Band gap, effective electron mass and effective hole mass of crystals of three elements, a worked exercise

The band gap, effective electron mass and effective hole mass of 8 crystals of three elements appear in the table that follows. They come from calculations with LAK, carried out in VASP. Before these calculations were made, each structure was relaxed using HSE06.

| crystal | band gap (eV) | electron mass (mₑ) | hole mass (mₑ) |
|---|---|---|---|
| ZnGeSb2 (I-42d) | 0.34 | 0.02 | 0.06 |
| Mg3Hg2Se5 (I-4m2) | 1.18 | 0.17 | 0.46 |
| MgZn2P2 (P-3m1) | 1.16 | 0.24 | 0.36 |
| SrAg2S2 (I4_1/amd) | 2.73 | 0.30 | 0.57 |
| MgSiP2 (I-42d) | 2.00 | 0.37 | 0.41 |
| Si2N2O (Cmc2_1) | 5.59 | 0.48 | 2.36 |
| Si5SnN8 (Pm) | 3.99 | 0.52 | 1.23 |
| Hf2CN4 (P-3m1) | 3.05 | 0.91 | 1.28 |

As a general tendency, where the band gap is larger, the effective electron mass is larger too. Compare Si2N2O with Hf2CN4: Si2N2O has the larger band gap, 5.59 eV as against 3.05 eV, and yet its effective electron mass (0.48 mₑ) is smaller than that of Hf2CN4 (0.91 mₑ). If we group together the 3 crystals that contain nitrogen, their effective electron masses average 0.64 mₑ. The other crystals average 0.22 mₑ. The effective electron mass is largest for Hf2CN4 (0.91 mₑ) and smallest for ZnGeSb2 (0.02 mₑ).